Films that contain silicon: minimum direct gap, ionisation energy and electron affinity

Each of the 11 films that contain silicon in the table was calculated with PW91 in GPAW, and the columns give the minimum direct gap, ionisation energy and electron affinity that came out. Before these calculations, the structures had already been relaxed with PBE.

```
crystal,crystal structure,film,minimum direct gap (eV),ionisation energy (eV),electron affinity (eV)
Si3N4(0001),–,"7 Å, N at the surface",1.867,5.815,3.949
ZnSiP2(110),I-42d,9.6 Å,1.142,5.632,4.617
Cd2Si2As3P(11-20),–,"8 Å, P at the surface",0.543,4.941,4.548
SiSn(11-20),R-3m,"6.4 Å, H-capped",1.342,4.753,3.493
Si3Ge4C(11-20),P3m1,9.5 Å,0.292,4.698,4.437
Si15P2N18(0001),–,"7 Å, P at the surface",1.739,5.840,4.375
SiGeO4(100),Cmmm,12.3 Å,2.553,8.099,5.546
Si15Sb2N18(0001),–,"7 Å, Sb at the surface",1.544,5.258,3.785
MgSiN2(010),Pna2_1,16.2 Å,3.225,5.516,2.497
SiO2(0001),P3_121,11.0 Å,3.871,8.171,4.344
SiGe(110),zinc blende,"9.9 Å, H-capped",1.214,4.489,3.275
```

Sorted from the largest minimum direct gap to the smallest minimum direct gap, the list starts with SiO2(0001) at 3.871 eV and ends with Si3Ge4C(11-20) at 0.292 eV. Crystals with a higher ionisation energy tend to have a larger minimum direct gap as well, though this is not a strict rule. The tendency does not hold for Si15P2N18(0001) and MgSiN2(010). The ionisation energy of Si15P2N18(0001) is higher, 5.840 eV compared with 5.516 eV, but its minimum direct gap, 1.739 eV, is smaller than that of MgSiN2(010), 3.225 eV.